Project table of crystals of space group Fm-3m with net spin moment per atom, density of states near the Fermi level and degree of spin polarisation near the Fermi level

For this entry we calculated the net spin moment per atom, density of states near the Fermi level and degree of spin polarisation near the Fermi level of 8 crystals of space group Fm-3m, using MS2 as implemented in GPAW. Keep in mind that the geometries were taken from a PBEsol relaxation done beforehand. Keep in mind that the mean atomic mass is fixed by the formula and is not an output of the calculations.

```
crystal     net moment per atom (μB)  DOS within 0.2 eV of the Fermi level (states/eV per atom)  mean atomic mass (u)  degree of spin polarisation (%)
ZrFeF6                           0.5                                                        0.8                  32.6                           100.00
K2MoCl6                          0.2                                                        0.6                  43.0                           100.00
Fe3Si                            1.0                                                        0.7                  48.9                            74.64
Cs2MnTlH6                        0.4                                                        0.1                  53.1                            98.67
GaFe3                            1.6                                                        1.0                  59.3                            49.87
Cs2MnTlF6                        0.4                                                        0.3                  63.9                           100.00
Fe3Sn                            1.7                                                        0.9                  71.6                            48.57
Cs2MnTlCl6                       0.4                                                        0.2                  73.8                           100.00
```

The 4 crystals that contain iron have a mean degree of spin polarisation near the Fermi level of 68.27 %. The others average 99.67 %. Crystals with a higher degree of spin polarisation near the Fermi level tend to have a smaller net spin moment per atom, though this is a tendency and not a strict rule. An exception to watch for is ZrFeF6. Its degree of spin polarisation near the Fermi level of 100.00 % is above the 98.67 % of Cs2MnTlH6, and still its net spin moment per atom (0.5 μB) is larger than that of Cs2MnTlH6 (0.4 μB).

A calculation like this cannot show whether each crystal can be made, and a few of them are known only on paper.